## Calculated elastic constant C12 and longitudinal speed of sound of crystals of space group Im-3m

Consider the 11 crystals of space group Im-3m in the table below, whose elastic constant C12 and longitudinal speed of sound have been obtained from PET-MAD-S 1.6 calculations run in UPET 0.3.1.

| crystal | C12 (GPa) | longitudinal speed of sound (km/s) |
|---|---|---|
| Cs3RbI4 | 5.1 | 2.30 |
| Ti3W5 | 174.4 | 4.57 |
| Nb3W5 | 130.4 | 4.44 |
| Ta7Nb | 118.5 | 3.34 |
| Cs3RbBr4 | 5.3 | 2.51 |
| Ta3W5 | 145.6 | 4.09 |
| ZrV3Rh12 | 167.7 | 6.06 |
| Cs3RbCl4 | 6.3 | 3.00 |
| V3W5 | 150.7 | 4.77 |
| TiV3Rh12 | 169.7 | 6.14 |
| NbV3Rh12 | 172.8 | 6.13 |

The elastic constant C12 ranges from 5.1 GPa for Cs3RbI4 up to 174.4 GPa for Ti3W5. The elastic constant C12 and the longitudinal speed of sound tend to rise together: where the elastic constant C12 is higher, the longitudinal speed of sound is usually higher too. A case that runs against it is Ti3W5, whose elastic constant C12 of 174.4 GPa exceeds the 167.7 GPa of ZrV3Rh12, while its longitudinal speed of sound of 4.57 km/s is lower than the value for ZrV3Rh12, 6.06 km/s.